### Computed values: Fermi velocity and net spin moment per atom of crystals that contain aluminium

Here we look at 7 crystals that contain aluminium. For each one, the table gives the Fermi velocity and net spin moment per atom as calculated with LDA using VASP. These calculations start from structures that had already been relaxed with PBEsol.

```json
[
  {"crystal": "Al2CoCu (P4/mmm)", "mean Fermi velocity (×10⁵ m/s)": 4.425, "net moment per atom (μB)": 0.000},
  {"crystal": "AlCoCu (half-Heusler)", "mean Fermi velocity (×10⁵ m/s)": 2.951, "net moment per atom (μB)": 0.000},
  {"crystal": "AlCoPt (I4mm)", "mean Fermi velocity (×10⁵ m/s)": 3.110, "net moment per atom (μB)": 0.000},
  {"crystal": "Al2Co (CdI2 type)", "mean Fermi velocity (×10⁵ m/s)": 4.131, "net moment per atom (μB)": 0.084},
  {"crystal": "AlNi3 (Cu3Au type)", "mean Fermi velocity (×10⁵ m/s)": 2.247, "net moment per atom (μB)": 0.147},
  {"crystal": "AlCo (C2/m)", "mean Fermi velocity (×10⁵ m/s)": 2.310, "net moment per atom (μB)": 0.162},
  {"crystal": "MnAl2Fe (P4/mmm)", "mean Fermi velocity (×10⁵ m/s)": 2.640, "net moment per atom (μB)": 0.587}
]
```

One trend stands out: when the net spin moment per atom is larger, the Fermi velocity is in most cases lower. Looking closely, Al2Co and AlCoCu do not fit the pattern. The net spin moment per atom is 0.084 μB for Al2Co and 0.000 μB for AlCoCu, while the Fermi velocity is 4.131 ×10⁵ m/s for Al2Co and 2.951 ×10⁵ m/s for AlCoCu, so the Fermi velocity of Al2Co is higher. A quick scan shows that the Fermi velocity ranges from 2.247 ×10⁵ m/s for AlNi3 up to 4.425 ×10⁵ m/s for Al2CoCu.